The table lists 10 point defects in crystals that contain platinum together with their density of states near the Fermi level, distance to the site's neighbours and maximum atomic spin moment. All values were calculated with PBEsol in the unnamed code.

| crystal | crystal structure | defect | DOS within 0.4 eV of the Fermi level (states/eV per atom) | mean distance to neighbours (Å) | max. spin moment of an atom (μB) |
|---|---|---|---|---|---|
| MnPt3 | Cu3Au type | Al-doped, cell of 32 atoms | 0.719 | 2.7148 | 3.793 |
| Fe4Ni7Pt5 | Cmm2 | 20% Ir | 0.990 | 2.5741 | 3.031 |
| CoCuPt2 | Pmmm | 12.5% Pd | 0.950 | 2.6489 | 1.998 |
| FeNiPt2 | P4/mmm | 25% Co | 1.045 | 2.6452 | 3.142 |
| AlPt | P2_13 | 12.5% Mn | 0.315 | 2.6598 | 3.163 |
| PtIr6 | Immm | 25% Co | 1.018 | 2.6879 | 1.392 |
| VPt3 | I4/mmm | 3.7% Au | 0.926 | 2.7610 | 0.626 |
| Fe2Co3Ni2Pt | Pmmm | 12.5% Mn | 0.963 | 2.5702 | 3.025 |
| Fe3Co5Pt8 | Amm2 | 20% Mn | 1.020 | 2.6734 | 3.340 |
| Al2Cu3Pt5 | C2/m | Co-doped, cell of 30 atoms | 0.541 | 2.6316 | 1.589 |

Look at the column for the distance to the site's neighbours. Its largest entry, 2.7610 Å, is that of VPt3 with 3.7% Au. Its smallest entry, 2.5702 Å, is that of Fe2Co3Ni2Pt with 12.5% Mn. Does the distance to the site's neighbours follow the density of states near the Fermi level? For these crystals, no clear pattern emerges.